Calculated work function and surface energy of films that contain nickel

The 10 films that contain nickel in the table below were calculated with PBE in GPAW, and for each we give the work function and surface energy.

| crystal | crystal structure | film | work function (eV) | surface energy (J/m²) |
|---|---|---|---|---|
| TaNi3(100) | Pmmn | 4.2 Å | 4.9 | 2.2 |
| NiTe2(11-20) | CdI2 type | 5.8 Å | 4.7 | 0.5 |
| NiCu3(110) | Pmmm | 6.2 Å | 4.9 | 1.4 |
| Ni2CuSn(100) | Ama2 | 4.3 Å | 4.5 | 1.1 |
| Al2Ni(010) | P2_1/m | 4.2 Å | 4.4 | 1.4 |
| NiRuSi2(010) | Pmn2_1 | 16.4 Å | 4.6 | 2.6 |
| AlNi(110) | CsCl type | 6.1 Å | 4.7 | 1.6 |
| MgNiBi(110) | half-Heusler | 4.4 Å | 4.0 | 0.8 |
| Ni2WMo2(100) | C2/m | 15.9 Å | 4.2 | 2.8 |
| NiCu(110) | CsCl type | 8.0 Å | 4.9 | 1.6 |

We find no clear relation between the surface energy and the work function in this table. Of the crystals listed, 3 contain copper. Their work function averages 4.8 eV, against 4.5 eV for the remaining ones.